## Point defects in crystals that contain barium: maximum atomic spin moment and maximum gap near the Fermi level

We calculated the maximum atomic spin moment and maximum gap near the Fermi level of 6 point defects in crystals that contain barium with HSEsol, using the unnamed code. The table collects the results. Structure relaxation was done separately, with PBEsol.

```
crystal    crystal structure                                      defect  max. spin moment of an atom (μB)  max. gap near the Fermi level (eV)
Ba2ScTaO6             P4/mmm                Ba vacancy, cell of 29 atoms                              0.34                                1.78
Ba2TiSnO6               Amm2                Ba vacancy, cell of 29 atoms                              0.23                                3.26
BaInBO3F2              P-62c                  Zn-doped, cell of 48 atoms                              0.21                                3.93
BaSrTi2O6                R3m  Ti vacancy (site 1 of 2), cell of 29 atoms                              0.61                                0.77
BaTiO3                  P4mm                Ba vacancy, cell of 29 atoms                              0.40                                2.57
Ba4Ta2O9              P6_3/m                  Ti-doped, cell of 30 atoms                              0.23                                4.77
```

The maximum gap near the Fermi level ranges from 0.77 eV for the Ti vacancy in BaSrTi2O6 up to 4.77 eV for Ti-doped Ba4Ta2O9. Crystals with a larger maximum gap near the Fermi level mostly have a smaller maximum atomic spin moment.

The Ba vacancy in Ba2ScTaO6 and the Ba vacancy in BaTiO3 are one counterexample. The maximum gap near the Fermi level of the Ba vacancy in BaTiO3 (2.57 eV) is larger than that of the Ba vacancy in Ba2ScTaO6 (1.78 eV), but the maximum atomic spin moment of the Ba vacancy in BaTiO3 (0.40 μB) is larger than that of the Ba vacancy in Ba2ScTaO6 (0.34 μB). Of the crystals here, 3 contain titanium. The maximum gap near the Fermi level averages 2.20 eV among them and 3.49 eV among the rest.